With PBEsol in VASP, the minimum direct gap and heat capacity at 300 K were calculated for 6 crystals of three elements, and the table collects the results.

```
crystal,structure,minimum direct gap (eV),isobaric heat capacity at 300 K (J/(K·mol of atoms))
ScAlO3,R3c,4.82,17.83
BiAsO4,I4_1/a,2.96,19.44
LiMgBi,half-Heusler,0.48,23.99
Ca2ZnN2,I4/mmm,1.01,21.05
Ru4Si3Ge,R3,0.29,22.05
In2BP3,I-4m2,0.27,21.44
```

On the whole, the minimum direct gap falls as the heat capacity at 300 K rises, though not in every case. A counterexample is LiMgBi, whose heat capacity at 300 K of 23.99 J/(K·mol of atoms) is higher than the 21.44 J/(K·mol of atoms) of In2BP3, while its minimum direct gap, 0.48 eV, is larger than the 0.27 eV found for In2BP3. No crystal in the table exceeds the minimum direct gap of ScAlO3 (4.82 eV), and none falls below that of In2BP3 (0.27 eV).